# Calculated band gaps of crystals of four elements

This table holds calculated band gaps for 7 crystals of four elements. The calculations used PBE as implemented in ABINIT. Mean atomic mass is taken from the formula, not from the calculations.

| crystal | structure | mean atomic mass (u) | band gap (eV) |
|---|---|---|---|
| Al6GaBN8 | Cm | 22.2 | 3.69 |
| Si8GeSnC10 | C222 | 26.8 | 1.33 |
| Li2YScS4 | C2/m | 34.5 | 1.71 |
| TaVMo2C4 | R3m | 59.0 | 0.00 |
| MgCdSeS | R3m | 61.9 | 0.73 |
| BaCa2AsP | P4mm | 64.7 | 1.65 |
| CsRbPtCl6 | F-43m | 69.6 | 1.95 |

No trend links the mean atomic mass to the band gap among the listed crystals. TaVMo2C4 sits at the bottom in band gap with 0.00 eV. Al6GaBN8 sits at the top with 3.69 eV.